Computed density of states near the Fermi level, net spin moment per atom and maximum atomic orbital moment for a set of crystals of three elements

Here we compare 6 crystals of three elements in terms of their density of states near the Fermi level, net spin moment per atom and maximum atomic orbital moment. The values were computed with LDA+SOC, using VASP 6.6.1. The geometries used here come from an earlier relaxation with r2SCAN. The mean atomic mass is not a result of the calculations. It follows directly from the chemical formula.

| crystal | structure | mean atomic mass (u) | DOS within 0.2 eV of the Fermi level (states/eV per atom) | net moment per atom (μB) | max. orbital moment of an atom (μB) |
|---|---|---|---|---|---|
| Fe2CoPt5 | I4/mmm | 143.25 | 0.99 | 1.184 | 0.086 |
| Fe2NiPt5 | I4/mmm | 143.22 | 1.20 | 1.062 | 0.084 |
| Fe2NiSe4 | C2/m | 69.47 | 1.03 | 0.504 | 0.081 |
| Mn6AlNi | Pm-3 | 51.91 | 1.94 | 1.792 | 0.049 |
| Mn2SiGe | P2_1 | 52.65 | 0.88 | 0.491 | 0.029 |
| SrRuO3 | I4/mcm | 47.34 | 0.72 | 0.254 | 0.012 |

The net spin moment per atom and the density of states near the Fermi level broadly go together: where the net spin moment per atom is larger, the density of states near the Fermi level is usually higher as well. Compare Fe2CoPt5 with Fe2NiPt5. Although Fe2CoPt5 has the larger net spin moment per atom (1.184 μB versus 1.062 μB), its density of states near the Fermi level of 0.99 states/eV per atom is lower than that of Fe2NiPt5, which is 1.20 states/eV per atom.

A useful split is between the 3 crystals that contain nickel and the others. The mean net spin moment per atom is 1.119 μB for the former and 0.643 μB for the latter. The net spin moment per atom spans a range from 0.254 μB for SrRuO3 to 1.792 μB for Mn6AlNi.